Calculated density and minimum optical phonon frequency, crystals that contain nickel

This table holds density and minimum optical phonon frequency of 18 crystals that contain nickel. None of it is measured. I calculated everything with SevenNet-l3i5 in SevenNet 0.13.0.

| crystal | structure | density (g/cm³) | min. optical phonon at Γ (cm⁻¹) |
|---|---|---|---|
| FeNiPt2 | Pmmm | 15.38 | 62.66 |
| Cd3Ni4Si3 | Pm | 7.21 | 61.82 |
| FeNiRu2Si8 | R3m | 5.39 | 72.69 |
| VCoNiSi6 | I4mm | 4.50 | 137.04 |
| Ba2CoNiTe4 | P4mm | 6.36 | 24.35 |
| HfCoNi2Si4 | Pm | 7.05 | 108.37 |
| Fe7Ni | Fm-3m | 8.04 | 100.51 |
| Ni3RuSi3Ge | Pm | 6.91 | 126.59 |
| GaNi6Sn | P-6m2 | 9.19 | 89.08 |
| ZnNi3 | Cu3Au type | 8.81 | 170.74 |
| MnCo4Ni3 | P-4m2 | 8.73 | 129.32 |
| BaNiCuAs2 | I-4m2 | 6.60 | -39.60 |
| TiCoNiIr | Pmmm | 11.61 | 83.61 |
| Ta2Al8NiCu | P4/mmm | 5.27 | 49.61 |
| NiSnO3 | R3c | 6.56 | 139.20 |
| Sr2Ni2O5 | P4/mmm | 5.37 | 93.36 |
| NiCu2Ag3Sb2 | R3m | 9.03 | -40.31 |
| HfFeNiSi2 | Cccm | 8.50 | 68.27 |

FeNiPt2 has the highest density in the table, 15.38 g/cm³. VCoNiSi6 has the lowest, 4.50 g/cm³. In this table the density does not follow the minimum optical phonon frequency in any clear way. Compare FeNiPt2 and Cd3Ni4Si3: minimum optical phonon frequency 62.66 cm⁻¹ and 61.82 cm⁻¹, nearly equal. Density 15.38 g/cm³ and 7.21 g/cm³, clearly apart.

Reading the table: a minus sign marks an imaginary frequency. I treat that as a sign that this form of the structure is unstable.